# Calculated values of band gap, lattice parameter a and density across crystals of space group Fm-3m that contain chlorine

This table collects the calculated band gap, lattice parameter a and density of 12 crystals of space group Fm-3m that contain chlorine. VASP serves for all calculations, which use PBEsol.

```
crystal     band gap (eV)  a (Å)  density (g/cm³)
ZnAg6Cl8              1.0  10.83              5.2
Ag2SnCl6              1.4   9.49              4.2
Cs2InCuCl6            0.0  10.10              4.2
Cs2GaAgCl6            0.7  10.14              4.2
Cs2GaTlCl6            2.2  10.69              4.1
Cs2AlAgCl6            2.1  10.09              4.0
Cs2YCuCl6             2.6  10.26              3.9
K2CuPbCl6             0.0  10.23              3.5
NaTlCl3               0.6  10.91              3.4
Cs2KBiCl6             4.0  11.24              3.4
K3SbCl6               3.3  11.05              2.2
K6NCl3                0.0  11.21              1.7
```

A higher density mostly goes with a smaller lattice parameter a in this set. The trend does not hold for ZnAg6Cl8 and Cs2AlAgCl6. Although the density of ZnAg6Cl8 is higher (5.2 g/cm³ against 4.0 g/cm³), its lattice parameter a is larger (10.83 Å against 10.09 Å). For the 4 entries that contain potassium, the average lattice parameter a comes to 10.93 Å, while the remaining entries average 10.31 Å.